Calculated energy above the bulk and mean nearest-neighbour distance of sheets that contain antimony

The energy above the bulk and mean nearest-neighbour distance of 10 sheets that contain antimony were computed at the PET-OMat-S+D3(BJ) level with UPET. The table below gives the results.

```
crystal              form  energy above the bulk (J/m²)  mean nearest-neighbour distance (Å)
SbI3         single layer                         0.207                               3.0336
YBi2SbS6         2 layers                         0.324                               2.6731
Sb4Te2SeS3   single layer                         0.346                               2.7770
Sc2Sb2Te3S3  single layer                         0.361                               2.6525
Sb2Te3           3 layers                         0.378                               3.0265
BiSb7Te12    single layer                         0.385                               3.0196
Sb4Te3S3         2 layers                         0.419                               2.7923
BiSb3Te3S3       2 layers                         0.430                               2.8512
GeSnSb4Se8   single layer                         0.431                               2.7782
Sb2Se3           4 layers                         0.533                               2.6845
```

The highest energy above the bulk in the table belonged to Sb2Se3 (0.533 J/m²), the lowest to SbI3 (0.207 J/m²). No clear relation between the energy above the bulk and the mean nearest-neighbour distance appeared in this table. For the 3 entries that contain selenium, the mean energy above the bulk came to 0.437 J/m². For the others it came to 0.358 J/m².